# Mean nearest-neighbour distance, density of states near the Fermi level and density of crystals of space group Pmn2_1

For 7 crystals of space group Pmn2_1, the mean nearest-neighbour distance, density of states near the Fermi level and density were calculated with LDA using SIESTA, and the results are given below. The mean atomic mass required no calculation. It was determined from the formula of each crystal. Calculations of this kind did not show whether all of these crystals can be made, and some exist only on paper.

| crystal | mean nearest-neighbour distance (Å) | DOS within 0.2 eV of the Fermi level (states/eV per atom) | mean atomic mass (u) | density (g/cm³) |
|---|---|---|---|---|
| AuSnSb | 2.712 | 0.4 | 146 | 9.63 |
| PtSnSb | 2.654 | 0.3 | 145 | 10.54 |
| PdIrSi2 | 2.380 | 0.2 | 89 | 10.50 |
| CoPtSiGe | 2.362 | 0.3 | 89 | 10.82 |
| TiPdSiGe | 2.522 | 0.3 | 64 | 7.28 |
| ZrNiSi2 | 2.426 | 0.3 | 52 | 6.22 |
| ZnSiB2C | 1.835 | 0.1 | 25 | 3.51 |

Crystals with a higher density mostly had a higher mean atomic mass as well. CoPtSiGe and AuSnSb did not follow this tendency. CoPtSiGe had the higher density of the two (10.82 g/cm³ against 9.63 g/cm³), but its mean atomic mass of 89 u was lower than the 146 u of AuSnSb. AuSnSb had heavier atoms than CoPtSiGe, yet it was less dense. The reason was the volume per atom, which was 25.15 Å³ for AuSnSb and 13.61 Å³ for CoPtSiGe. PtSnSb and PdIrSi2 had nearly the same density (10.54 g/cm³ and 10.50 g/cm³), but their mean atomic mass differed clearly (145 u against 89 u). At 10.82 g/cm³, CoPtSiGe showed the highest density of the table. ZnSiB2C showed the lowest density, at 3.51 g/cm³.